The rows hold 9 crystals that contain nitrogen. Their volume per atom, density and effective hole mass are calculated values, obtained with vdW-DF-cx in SIESTA. The mean atomic mass was not computed. It is read off the chemical formula.

```json
[
  {"crystal": "ScB2N3", "structure": "Fmm2", "mean atomic mass (u)": 18.10, "volume per atom (Å³)": 9.698, "density (g/cm³)": 3.099, "hole mass (mₑ)": 1.04},
  {"crystal": "Si3N4", "structure": "P6_3/m", "mean atomic mass (u)": 20.04, "volume per atom (Å³)": 10.638, "density (g/cm³)": 3.128, "hole mass (mₑ)": 0.99},
  {"crystal": "Sc5In2N7", "structure": "C2/m", "mean atomic mass (u)": 39.46, "volume per atom (Å³)": 11.751, "density (g/cm³)": 5.576, "hole mass (mₑ)": 0.84},
  {"crystal": "MgGeN2", "structure": "Pna2_1", "mean atomic mass (u)": 31.24, "volume per atom (Å³)": 12.151, "density (g/cm³)": 4.269, "hole mass (mₑ)": 0.53},
  {"crystal": "ZnSiN2", "structure": "P3m1", "mean atomic mass (u)": 30.37, "volume per atom (Å³)": 10.602, "density (g/cm³)": 4.757, "hole mass (mₑ)": 0.61},
  {"crystal": "HfTi3N4Cl4", "structure": "Cmm2", "mean atomic mass (u)": 43.33, "volume per atom (Å³)": 17.350, "density (g/cm³)": 4.147, "hole mass (mₑ)": 0.35},
  {"crystal": "Cu2CN2", "structure": "I4/mmm", "mean atomic mass (u)": 33.42, "volume per atom (Å³)": 12.139, "density (g/cm³)": 4.572, "hole mass (mₑ)": 0.81},
  {"crystal": "HfPbN2", "structure": "P4/nmm", "mean atomic mass (u)": 103.43, "volume per atom (Å³)": 16.100, "density (g/cm³)": 10.668, "hole mass (mₑ)": 0.24},
  {"crystal": "InBAsN", "structure": "P-6m2", "mean atomic mass (u)": 53.64, "volume per atom (Å³)": 18.034, "density (g/cm³)": 4.939, "hole mass (mₑ)": 1.02}
]
```

Mean atomic mass and volume per atom go together, as a rule. A higher mean atomic mass mostly comes with a larger volume per atom. Exceptions exist. Take Sc5In2N7: its mean atomic mass, 39.46 u, is higher than that of MgGeN2, 31.24 u. Yet its volume per atom, 11.751 Å³, is smaller than that of MgGeN2, 12.151 Å³. InBAsN has the largest volume per atom in the table, 18.034 Å³. ScB2N3 has the smallest volume per atom, 9.698 Å³.